## Worked example: the outward shift of the neighbours, density of states near the Fermi level and maximum shift of a host atom of point defects in crystals that contain sulfur

We begin with a table of 10 point defects in crystals that contain sulfur. It shows the outward shift of the neighbours, density of states near the Fermi level and maximum shift of a host atom of each crystal, calculated in tblite with GFN1-xTB.

```
crystal	crystal structure	defect	mean outward shift of neighbours (Å)	DOS within 0.4 eV of the Fermi level (states/eV per atom)	max. shift of a host atom (Å)
NbMo3S8	Pmm2	S vacancy (site 3 of 4), cell of 23 atoms	-0.14	0.24	0.187
NbW2S6	–	S vacancy (next to 2 Nb and 1 W), sheet, cell of 26 atoms	-0.11	0.45	0.206
NbMoS4	P-6m2	S vacancy (next to 3 Mo), cell of 23 atoms	-0.10	0.58	0.146
TaW3SeS7	P3m1	S vacancy (site 5 of 7), cell of 35 atoms	-0.10	0.28	0.115
NbWSeS3	–	W vacancy, sheet, cell of 35 atoms	-0.08	0.54	0.429
NbWMo2S8	Cm	S vacancy (site 1 of 8), cell of 23 atoms	-0.08	0.37	0.124
Pt3TeSe4S	Cm	S-on-Se antisite (site 4 of 4), cell of 27 atoms	-0.04	0.19	0.071
NbS2	–	Nb-on-S antisite, sheet, cell of 36 atoms	0.01	0.98	0.228
NbW3S8	Pmm2	W vacancy (site 2 of 3), cell of 23 atoms	0.02	0.40	0.250
NbW2MoS8	Pmm2	Nb-on-W antisite (site 1 of 2), cell of 24 atoms	0.03	0.37	0.092
```

In most cases, a crystal whose maximum shift of a host atom is larger also has a density of states near the Fermi level that is higher. The trend does not hold for the W vacancy in NbW3S8 and the S vacancy in NbMoS4. Although the maximum shift of a host atom of the W vacancy in NbW3S8 is larger (0.250 Å compared with 0.146 Å), its density of states near the Fermi level of 0.40 states/eV per atom is lower than the 0.58 states/eV per atom of the S vacancy in NbMoS4. The density of states near the Fermi level ranges from 0.19 states/eV per atom for the S-on-Se antisite in Pt3TeSe4S to 0.98 states/eV per atom for the Nb-on-S antisite in NbS2.